Below, the mean nearest-neighbour distance and work function of 8 films with (010) faces are shown. These values were obtained from PBE+D3(BJ) calculations in CP2K.

| crystal | crystal structure | film | mean nearest-neighbour distance (Å) | work function (eV) |
|---|---|---|---|---|
| SiGeC(010) | Imm2 | 5.1 Å | 2.019 | 5.1 |
| GaIn2Sb2P(010) | Imm2 | 6.7 Å | 2.634 | 4.5 |
| Al3Ag(010) | C2/m | 5.9 Å | 2.737 | 4.5 |
| CuSn4(010) | Ccce | 6.0 Å | 2.754 | 3.9 |
| Ba6SiGe3As2(010) | – | 8 Å, As at the surface | 2.988 | 3.1 |
| Ba6SiGe3Sb2(010) | – | 8 Å, Sb at the surface | 3.028 | 3.2 |
| Ba6SiGe3Pb2(010) | – | 8 Å, Pb at the surface | 3.036 | 3.0 |
| Te(010) | Pm-3m | 13.7 Å | 3.102 | 3.8 |

Crystals with a larger mean nearest-neighbour distance mostly have a smaller work function. This is a tendency, not a strict rule. One exception is Te(010) compared with Ba6SiGe3As2(010): Te(010) has the larger mean nearest-neighbour distance of the two (3.102 Å against 2.988 Å), yet its work function is larger (3.8 eV against 3.1 eV). Of all entries, the work function of SiGeC(010) is largest (5.1 eV). That of Ba6SiGe3Pb2(010) is smallest (3.0 eV).